# Calculated elastic constant C44, Debye temperature, mean nearest-neighbour distance and Poisson's ratio of crystals of four elements

Listed here are 9 crystals of four elements with their elastic constant C44, Debye temperature, mean nearest-neighbour distance and Poisson's ratio. The values were calculated with PET-OMAD-S, using UPET 0.3.1.

| crystal | structure | C44 (GPa) | elastic Debye temperature (K) | mean nearest-neighbour distance (Å) | Poisson's ratio |
|---|---|---|---|---|---|
| Cd4TeSe2S | P-42m | 21 | 178.92 | 2.6027 | 0.365 |
| Zn2Cd4Te3Se3 | P3m1 | 14 | 183.37 | 2.6082 | 0.345 |
| ZnCdTeSe | P3m1 | 15 | 193.50 | 2.5707 | 0.335 |
| Ga3InSb3As | P3m1 | 19 | 221.20 | 2.6040 | 0.293 |
| HfTiTaN3 | P-3m1 | 194 | 513.08 | 2.1679 | 0.289 |
| La3Ge2N3O4 | I-4m2 | 96 | 538.61 | 2.1052 | 0.279 |
| Al4SbAs2P | P-42m | 46 | 360.18 | 2.4506 | 0.274 |
| ScVNO | R3m | 147 | 749.10 | 2.0880 | 0.251 |
| V3Al2WC2 | P3m1 | 136 | 585.25 | 2.1932 | 0.227 |

No crystal in the table exceeds the mean nearest-neighbour distance of Zn2Cd4Te3Se3, which is 2.6082 Å, and none falls below that of ScVNO, which is 2.0880 Å. A higher Debye temperature generally goes with a smaller mean nearest-neighbour distance in this table, with some exceptions. The tendency does not hold for Zn2Cd4Te3Se3 and Cd4TeSe2S. With a Debye temperature of 183.37 K, Zn2Cd4Te3Se3 exceeds Cd4TeSe2S (178.92 K), while its mean nearest-neighbour distance of 2.6082 Å is larger than the 2.6027 Å of Cd4TeSe2S.